The table lists the Fermi velocity, density of states near the Fermi level and volume per atom of 13 crystals that contain gold, calculated with PBE in SIESTA 5.4.2. The mean atomic mass is taken from the formulas. It is not an output of the calculations.

| crystal | structure | mean Fermi velocity (×10⁵ m/s) | mean atomic mass (u) | DOS within 0.2 eV of the Fermi level (states/eV per atom) | volume per atom (Å³) |
|---|---|---|---|---|---|
| CoAuB2 | Amm2 | 2.714 | 69.38 | 0.480 | 10.35 |
| CuAuO2 | R-3m | 3.147 | 73.13 | 0.507 | 14.73 |
| Ti2AuPd | Pmm2 | 2.459 | 99.78 | 1.239 | 16.32 |
| BeAu | CsCl type | 13.309 | 102.99 | 0.234 | 13.09 |
| NiCuAuSn | F-43m | 6.190 | 109.48 | 0.530 | 15.87 |
| InAg2Au | P3m1 | 11.573 | 131.88 | 0.228 | 19.53 |
| LuAlAu | half-Heusler | 2.544 | 132.97 | 1.180 | 23.05 |
| AuPd | CsCl type | 4.644 | 151.69 | 0.657 | 16.65 |
| AgAu | NiAs type | 8.509 | 152.42 | 0.275 | 21.76 |
| AgAu | P4/mmm | 12.599 | 152.42 | 0.287 | 17.99 |
| InAgAu2 | Pmm2 | 12.315 | 154.16 | 0.261 | 19.02 |
| AgAu2Sn | P-6m2 | 8.164 | 155.13 | 0.467 | 22.39 |
| LuAu | CsCl type | 7.088 | 185.97 | 0.487 | 21.90 |

In most cases, the higher the mean atomic mass, the larger the volume per atom. The trend does not hold for InAgAu2 and LuAlAu, among others: InAgAu2 has the higher mean atomic mass of the two (154.16 u against 132.97 u) but a smaller volume per atom (19.02 Å³ against 23.05 Å³). For AuPd and AgAu (NiAs type), the mean atomic mass is almost the same, 151.69 u and 152.42 u, whereas the volume per atom is clearly different, 16.65 Å³ and 21.76 Å³. The largest volume per atom in the table belongs to LuAlAu (23.05 Å³), the smallest volume per atom to CoAuB2 (10.35 Å³). A mean volume per atom of 20.14 Å³ holds for the 5 crystals that contain silver, compared with 16.50 Å³ for the remaining ones.